**Results for point defects in crystals that contain niobium: maximum shift of a host atom, defect formation energy and outward shift of the neighbours**

This memo collects calculated maximum shift of a host atom, defect formation energy and outward shift of the neighbours for 8 point defects in crystals that contain niobium. The calculations were run with PET-OMat-S in UPET 0.3.1.

| crystal | crystal structure | defect | max. shift of a host atom (Å) | defect formation energy (eV) | mean outward shift of neighbours (Å) |
|---|---|---|---|---|---|
| NbAlCo2 | P4/mmm | Al-on-Nb antisite, cell of 32 atoms | 0.0 | -0.33 | 0.0 |
| TaNbCN | P3m1 | Ta-on-Nb antisite, cell of 36 atoms | 0.1 | -0.15 | 0.0 |
| Ta2NbC3 | P-3m1 | Nb-on-Ta antisite, cell of 24 atoms | 0.0 | 0.23 | 0.0 |
| Nb3CN2 | Immm | C-on-N antisite, cell of 30 atoms | 0.1 | 0.81 | -0.1 |
| NbP | I4_1md | P-on-Nb antisite, cell of 36 atoms | 0.1 | 1.44 | 0.0 |
| NbWMoSi6 | Imm2 | Si vacancy (next to 2 Mo, 2 Nb, 5 Si and 1 W), cell of 26 atoms | 0.1 | 2.60 | 0.0 |
| NbSi2 | I4/mmm | Nb vacancy, cell of 26 atoms | 0.1 | 3.03 | 0.1 |
| Li2TaNbO6 | Amm2 | Li vacancy, cell of 29 atoms | 0.3 | 4.51 | 0.2 |

In most cases, a higher defect formation energy goes together with a larger maximum shift of a host atom. Compare the Nb-on-Ta antisite in Ta2NbC3 and the Ta-on-Nb antisite in TaNbCN: the defect formation energy is higher for the Nb-on-Ta antisite in Ta2NbC3 (0.23 eV as opposed to -0.15 eV), yet the maximum shift of a host atom of the Nb-on-Ta antisite in Ta2NbC3 is smaller, at 0.0 Å against 0.1 Å. Of the crystals in the table, 3 contain carbon. Their mean defect formation energy is 0.30 eV, while the remaining crystals average 2.25 eV. The defects are neutral, and their energies are given for atoms exchanged with the pure elements.